Calculated maximum atomic spin moment, band gap on the k-point mesh and formation energy of crystals that contain hafnium

The maximum atomic spin moment, band gap on the k-point mesh and formation energy of 7 crystals that contain hafnium were computed with VASP, using PBE+U, and are shown in the following table. Zero stands for any gap under 0.1 eV.

```
crystal,max. spin moment of an atom (μB),gap on the k-point mesh (eV),formation energy (eV/atom)
HfZnCoO4 (P4_322),2.70,2.5,-2.573
HfMnInF7 (Cmcm),4.70,4.2,-3.394
Eu3Hf2S7 (Cccm),6.74,0.4,-2.046
Hf4Ni3PbO12 (Pm),1.80,2.7,-2.785
HfMnO3 (Pnma),4.61,3.5,-3.175
Ba4EuHf4S13 (I4/mmm),6.74,0.6,-2.127
GdHfF7 (P2_1),6.83,6.7,-4.313
```

Read the ranking by formation energy backwards and one has the ranking by band gap on the k-point mesh, for every crystal in the table. The highest formation energy in the table belongs to Eu3Hf2S7, at -2.046 eV/atom. The lowest belongs to GdHfF7, at -4.313 eV/atom.